**Films that contain gold: surface energy, mean nearest-neighbour distance, work function and density of states near the Fermi level**

The table below lists the surface energy, mean nearest-neighbour distance, work function and density of states near the Fermi level of 14 films that contain gold, calculated with PBEsol in the unnamed plane-wave code.

```
crystal	crystal structure	film	surface energy (J/m²)	mean nearest-neighbour distance (Å)	work function (eV)	DOS within 0.2 eV of the Fermi level (states/eV per atom)
AlAu2(001)	I4/mmm	17.5 Å	1.483	2.7162	4.96	0.252
RbIn2Au4(101)	I4/mcm	6.0 Å	0.653	2.8172	3.47	0.350
Ga2Au(111)	antifluorite	7.0 Å	0.773	2.6076	4.23	0.406
InAu3Sb2(110)	I4/mmm	11.2 Å	0.504	2.7550	4.60	0.477
AuPd2Te6(10-10)	P-31m	12.3 Å	0.763	2.6345	4.88	0.516
AuSn2(111)	fluorite	3.9 Å	0.453	2.8655	4.25	0.568
In2Ni2Au(11-20)	P3m1	6.4 Å	1.189	2.5474	4.58	0.592
TiAu4(101)	I4/m	6.7 Å	1.725	2.7010	5.11	0.703
In2AuSb3(010)	Imm2	7.0 Å	0.525	2.7525	4.82	1.034
Hf2Au(110)	I4/mmm	11.3 Å	2.123	2.8651	3.92	1.097
Ta8Au(110)	I4/mmm	6.8 Å	3.070	2.7900	4.81	1.195
Nb8Au(100)	I4/mmm	9.7 Å	3.042	2.7300	3.91	1.226
V8Au(101)	I4/mmm	8.7 Å	2.777	2.4150	3.81	1.411
Ti3Au(111)	Cu3Au type	13.9 Å	2.024	2.8177	4.35	1.607
```

- Crystals with a higher surface energy mostly had a higher density of states near the Fermi level as well, though not in every case.
- Comparing AlAu2(001) with AuSn2(111) gave an exception. AlAu2(001) had a higher surface energy, 1.483 J/m² against 0.453 J/m², and still a density of states near the Fermi level that was lower, 0.252 states/eV per atom against 0.568 states/eV per atom.
- Taking only the 4 crystals that contain indium gave a mean surface energy of 0.718 J/m². The other crystals averaged 1.823 J/m².